For 11 films with (001) faces, the mean nearest-neighbour distance and surface energy were calculated with SevenNet at the SevenNet-l3i5 level. The results are given in the table.

<table>
<tr><th>crystal</th><th>crystal structure</th><th>film</th><th>mean nearest-neighbour distance (Å)</th><th>surface energy (J/m²)</th></tr>
<tr><td>GaInBi2(001)</td><td>P4_2/nmc</td><td>19.7 Å</td><td>3.01</td><td>0.119</td></tr>
<tr><td>MgTi2O5(001)</td><td>Cmcm</td><td>15.0 Å</td><td>1.87</td><td>1.048</td></tr>
<tr><td>TlBr(001)</td><td>rock salt</td><td>13.5 Å</td><td>3.21</td><td>0.056</td></tr>
<tr><td>NbC(001)</td><td>rock salt</td><td>4.5 Å</td><td>2.14</td><td>1.538</td></tr>
<tr><td>BaSe(001)</td><td>rock salt</td><td>16.4 Å</td><td>3.29</td><td>0.261</td></tr>
<tr><td>ZrHfO4(001)</td><td>P2_1</td><td>10.4 Å</td><td>2.06</td><td>1.897</td></tr>
<tr><td>Ni3Se4(001)</td><td>C2/m</td><td>10.5 Å</td><td>2.33</td><td>0.659</td></tr>
<tr><td>SrHfO3(001)</td><td>Pnma</td><td>8.6 Å</td><td>2.12</td><td>1.218</td></tr>
<tr><td>TiSiGe(001)</td><td>C2/c</td><td>4.4 Å</td><td>2.64</td><td>1.415</td></tr>
<tr><td>Mn2As(001)</td><td>P4/nmm</td><td>6.3 Å</td><td>2.50</td><td>0.968</td></tr>
<tr><td>Mg4ZnO5(001)</td><td>Immm</td><td>22.6 Å</td><td>2.10</td><td>2.045</td></tr>
</table>

A higher surface energy is, in most cases, accompanied by a smaller mean nearest-neighbour distance. NbC(001) goes against this: its surface energy is higher than that of MgTi2O5(001) (1.538 J/m² against 1.048 J/m²), yet its mean nearest-neighbour distance is larger (2.14 Å against 1.87 Å). The largest mean nearest-neighbour distance in the table is found for BaSe(001) (3.29 Å), and the smallest for MgTi2O5(001) (1.87 Å).